**Crystals of space group Pmmm that contain oxygen compared by lattice parameter b, lattice parameter a, density and effective hole mass**

Below are lattice parameter b, lattice parameter a, density and effective hole mass of 8 crystals of space group Pmmm that contain oxygen. None of the values is measured. They were computed in CP2K 2026.2 with PBE.

| crystal | b (Å) | a (Å) | density (g/cm³) | hole mass (mₑ) |
|---|---|---|---|---|
| Hf2SiGeO8 | 6.507 | 3.0309 | 7.4 | 2.336 |
| HfTiO4 | 6.691 | 3.1097 | 6.9 | 2.194 |
| BaSrHfTiO6 | 5.748 | 4.0860 | 6.7 | 1.198 |
| HfSiGeSnO8 | 6.568 | 3.0389 | 6.6 | 2.014 |
| HfSiGe2O8 | 6.453 | 2.9503 | 6.5 | 1.902 |
| BaSrZrSnO6 | 5.913 | 4.2169 | 6.0 | 1.191 |
| HfTi2SiO8 | 6.517 | 2.9775 | 5.6 | 2.365 |
| Si2GeSnO8 | 6.340 | 2.8991 | 5.4 | 1.563 |

The effective hole mass and the lattice parameter b tend to rise together. Crystals with a larger effective hole mass mostly have a larger lattice parameter b. Hf2SiGeO8 goes against this trend. Its effective hole mass is larger than that of HfSiGeSnO8, 2.336 mₑ against 2.014 mₑ. Yet its lattice parameter b is smaller, 6.507 Å against 6.568 Å.

Not all of these crystals are known to be makeable. The calculations do not settle this. Some exist only on paper.